## Calculated values of outward shift of the neighbours and density of states near the Fermi level for point defects in crystals that contain platinum

We calculate the outward shift of the neighbours and density of states near the Fermi level of 12 point defects in crystals that contain platinum with PBEsol in the unnamed code, and the table below gives the results.

| crystal | crystal structure | defect | mean outward shift of neighbours (Å) | DOS within 0.4 eV of the Fermi level (states/eV per atom) |
|---|---|---|---|---|
| CoNiPt2Si4 | Pm | Si vacancy (site 2 of 4), cell of 31 atoms | 0.01 | 0.34 |
| PdPt3Si4 | Pm | Pd-on-Si antisite (site 3 of 4), cell of 32 atoms | 0.06 | 0.22 |
| Pt4Os | R-3m | Os vacancy, cell of 34 atoms | -0.01 | 1.14 |
| Ti3Pd3Pt2Si8 | Pm | Pt vacancy (11-fold site), cell of 31 atoms | -0.07 | 0.51 |
| Fe7Pt | Im-3m | Fe vacancy (next to 6 Fe and 2 Pt), cell of 31 atoms | -0.05 | 0.87 |
| Al2NiPt | I4/mmm | Pt-on-Ni antisite, cell of 32 atoms | 0.04 | 0.40 |
| MnPt5P | P4/mmm | Mn vacancy, cell of 27 atoms | -0.01 | 0.59 |
| Ni2Pt | Immm | Pt-on-Ni antisite, cell of 27 atoms | 0.03 | 1.40 |
| ZnAgPt2 | P4/mmm | Pt vacancy, cell of 31 atoms | -0.04 | 0.47 |
| TiPtSi2 | Pm | Si-on-Pt antisite (next to 6 Si and 4 Ti), cell of 32 atoms | 0.00 | 0.60 |
| NaPt3B | P6/mmm | Na vacancy (14-fold site), cell of 29 atoms | -0.05 | 0.30 |
| AgPt3 | Cmmm | Ag vacancy, +0.5% biaxial strain in the (110) plane, cell of 31 atoms | -0.07 | 0.91 |

Of all entries, the Pt-on-Ni antisite in Ni2Pt shows the highest density of states near the Fermi level (1.40 states/eV per atom) and the Pd-on-Si antisite in PdPt3Si4 the lowest density of states near the Fermi level (0.22 states/eV per atom). The outward shift of the neighbours does not follow the density of states near the Fermi level in any clear way in this set. Among the crystals that contain silicon, 4 in all, the mean density of states near the Fermi level is 0.42 states/eV per atom. For the rest it is 0.76 states/eV per atom.